The table below gives lattice parameter c, band gap and volume per atom for 10 crystals of space group I4_1md that contain oxygen, all calculated with r2SCAN using the unnamed plane-wave code.

| crystal | c (Å) | band gap (eV) | volume per atom (Å³) |
|---|---|---|---|
| SiGeO4 | 5.544 | 4.0 | 8.542 |
| HfSiO4 | 5.976 | 4.0 | 10.186 |
| NbVO4 | 6.021 | 0.4 | 11.010 |
| WSiO4 | 6.044 | 0.8 | 9.404 |
| GeSnO4 | 6.074 | 1.9 | 10.713 |
| TiSnO4 | 6.177 | 2.2 | 11.269 |
| IrRuO4 | 6.273 | 0.0 | 10.499 |
| IrWO4 | 6.340 | 0.0 | 11.066 |
| MoSnO4 | 6.411 | 0.0 | 11.775 |
| WSnO4 | 6.502 | 0.0 | 12.003 |

On the whole, lattice parameter c falls as band gap rises in this table, with some exceptions. One exception is TiSnO4: its band gap is larger than that of NbVO4 (2.2 eV against 0.4 eV), yet its lattice parameter c is larger (6.177 Å against 6.021 Å). Mean band gap: 2.9 eV for the 3 crystals that contain silicon, 0.6 eV for all others.